### Computed change in volume per atom and distance to the site's neighbours for aluminium-doped crystals that contain tellurium

The table below gives calculated values of the change in volume per atom and distance to the site's neighbours for 18 aluminium-doped crystals that contain tellurium. All calculations used PBE as implemented in VASP 6.6.1.

\begin{tabular}{lrrrr}
\hline
crystal & crystal structure & defect & change in volume (\%) & mean distance to neighbours (Å) \\
\hline
ZnHgTeS & Pmm2 & Al-doped, cell of 32 atoms & 0.993 & 2.493 \\
CdTe & wurtzite & Al-doped, cell of 36 atoms & -0.013 & 2.708 \\
Cd5Te4S & R3m & Al-doped, cell of 30 atoms & -0.017 & 2.680 \\
InTe & I4/mcm & Al-doped, cell of 32 atoms & -0.622 & 2.682 \\
ZnCdHgTe3 & P3m1 & Al-doped, cell of 24 atoms & -0.259 & 2.692 \\
Hg2TeSe & R3m & Al-doped, cell of 28 atoms & -0.743 & 2.532 \\
GeSb2Te4 & R-3m & Al-doped, cell of 28 atoms & 0.101 & 2.877 \\
Mg2Zn2TeS3 & Amm2 & Al-doped, cell of 32 atoms & 1.034 & 2.409 \\
ZnHg2Te3 & Imm2 & Al-doped, cell of 30 atoms & 0.925 & 2.685 \\
Zn6TeS5 & P3m1 & Al-doped, cell of 36 atoms & 1.477 & 2.325 \\
Mg3ZnTe4 & P-43m & Al-doped, cell of 32 atoms & 0.220 & 2.734 \\
ZnTe & zinc blende & Al-doped, cell of 32 atoms & 1.460 & 2.706 \\
Zn4CdTeS4 & R3m & Al-doped, cell of 30 atoms & 1.192 & 2.424 \\
MgTe & wurtzite & Al-doped, cell of 36 atoms & 0.205 & 2.812 \\
HgCdTe2 & R3m & Al-doped, cell of 28 atoms & -0.596 & 2.686 \\
MgZnCd2Te4 & I-4 & Al-doped, cell of 32 atoms & -0.132 & 2.737 \\
MnHgTe2 & P-4m2 & Al-doped, cell of 32 atoms & -0.626 & 2.684 \\
ZnCdTe2 & P3m1 & Al-doped, cell of 36 atoms & 1.224 & 2.732 \\
\hline
\end{tabular}

The distance to the site's neighbours ranges from 2.325 Å for Al-doped Zn6TeS5 to 2.877 Å for Al-doped GeSb2Te4. Comparing the change in volume per atom with the distance to the site's neighbours across the table reveals no clear trend. For the 5 entries that contain sulfur, the mean distance to the site's neighbours is 2.466 Å, against 2.713 Å for the others.